# Crystals with the Heusler structure: density of states near the Fermi level and Fermi velocity

We calculated the density of states near the Fermi level and Fermi velocity of 11 crystals with the Heusler structure with LDA. The runs were done in FLEUR. The table shows the results. Before these calculations, the structures were relaxed with PBEsol. The column for mean atomic mass follows directly from each formula.

| crystal | mean atomic mass (u) | DOS within 0.2 eV of the Fermi level (states/eV per atom) | mean Fermi velocity (×10⁵ m/s) |
|---|---|---|---|
| YAu2Sn | 150 | 0.325 | 10.20 |
| LaInAu2 | 162 | 0.496 | 7.42 |
| LuInPd2 | 126 | 0.459 | 7.37 |
| YInPd2 | 104 | 0.503 | 6.68 |
| YCdAg2 | 104 | 0.676 | 5.22 |
| LiSc2Ir | 72 | 0.623 | 4.06 |
| Mn2CrAl | 47 | 0.832 | 2.40 |
| Mn2CrSi | 47 | 0.874 | 2.28 |
| CrAlRu2 | 70 | 0.790 | 1.99 |
| CrCo2Si | 49 | 0.739 | 1.60 |
| CrAlCo2 | 49 | 1.054 | 1.22 |

The Fermi velocity is highest for YAu2Sn (10.20 ×10⁵ m/s) and lowest for CrAlCo2 (1.22 ×10⁵ m/s). Crystals with a higher density of states near the Fermi level mostly have a lower Fermi velocity. The tendency does not hold for Mn2CrAl and CrCo2Si. The density of states near the Fermi level of Mn2CrAl is higher (0.832 states/eV per atom, against 0.739 states/eV per atom for CrCo2Si). Its Fermi velocity is higher (2.40 ×10⁵ m/s, against 1.60 ×10⁵ m/s). Split the table into the 5 crystals that contain chromium and the rest. The mean Fermi velocity is 1.90 ×10⁵ m/s for the first group and 6.82 ×10⁵ m/s for the second.